Calculated effective hole mass and density for crystals of three elements

Using VASP 6.6.1 with PBE+D3(BJ), the effective hole mass and density were calculated for 18 crystals of three elements. The table shows the results.

| crystal | hole mass (mₑ) | density (g/cm³) |
|---|---|---|
| BiSb3S6 (Cm) | 0.4 | 5.27 |
| MgHgS2 (P3m1) | 0.3 | 4.99 |
| W3MoS8 (P-6m2) | 0.7 | 7.20 |
| W2TeSe3 (P-3m1) | 1.4 | 9.69 |
| W2TeSe3 (P3m1) | 0.9 | 9.70 |
| AlGaS3 (R3c) | 0.6 | 3.66 |
| Zn2SO4 (P2/c) | 0.7 | 3.80 |
| Al2SbAs (Pca2_1) | 0.3 | 4.04 |
| Bi2SeO5 (Aem2) | 1.7 | 7.44 |
| NbSe2Br2 (C2/m) | 1.7 | 5.44 |
| Al2SeS (P2_1/m) | 0.5 | 2.97 |
| Ag2TeO3 (Pma2) | 1.6 | 7.31 |
| ZnIn2S4 (R3m) | 0.3 | 4.42 |
| HfSeS (C2/m) | 0.3 | 6.99 |
| NaPBr4 (Cmcm) | 1.5 | 3.16 |
| SiSeS (P3m1) | 0.5 | 3.99 |
| Mo4Te3Se5 (Cm) | 1.2 | 7.49 |
| VOF3 (P2_1/c) | 6.5 | 2.96 |

For these crystals, the density does not follow the effective hole mass in any clear way. For the density, the extremes are W2TeSe3 (P3m1) at 9.70 g/cm³ and VOF3 at 2.96 g/cm³. A mean density of 8.86 g/cm³ is found for the 3 crystals that contain tungsten, and one of 4.93 g/cm³ for the others.